The values in this table are band gap, ionisation energy and electron affinity for 6 films that contain arsenic, calculated in GPAW 26.7.0 at the RPBE level. For the structures themselves, a relaxation with PBEsol was done first, and these calculations start from it.

| crystal | crystal structure | film | band gap (eV) | ionisation energy (eV) | electron affinity (eV) |
|---|---|---|---|---|---|
| Al5As2P3(100) | Imm2 | 7.9 Å | 1.35 | 5.5 | 4.20 |
| AlInAsP(010) | Cc | 12.2 Å | 1.29 | 5.1 | 3.83 |
| AlGa2AsP2(11-20) | P3m1 | 9.8 Å | 0.93 | 5.2 | 4.22 |
| InAs(10-10) | wurtzite | 11.2 Å | 0.76 | 4.7 | 3.92 |
| Mg2AsCl(11-20) | R3m | 6.5 Å | 0.71 | 4.5 | 3.84 |
| GaInAsN(11-20) | P3m1 | 5.4 Å | 0.25 | 4.6 | 4.38 |

In most cases, a crystal whose band gap is larger also has an ionisation energy that is higher. AlInAsP(010) goes against this. Its band gap is larger than that of AlGa2AsP2(11-20) (1.29 eV against 0.93 eV), yet its ionisation energy is lower (5.1 eV against 5.2 eV).

Of all the entries, Al5As2P3(100) comes out with the highest ionisation energy (5.5 eV) and Mg2AsCl(11-20) with the lowest (4.5 eV). Splitting the table helps here: the 3 crystals that contain phosphorus average 5.3 eV in ionisation energy, the others 4.6 eV.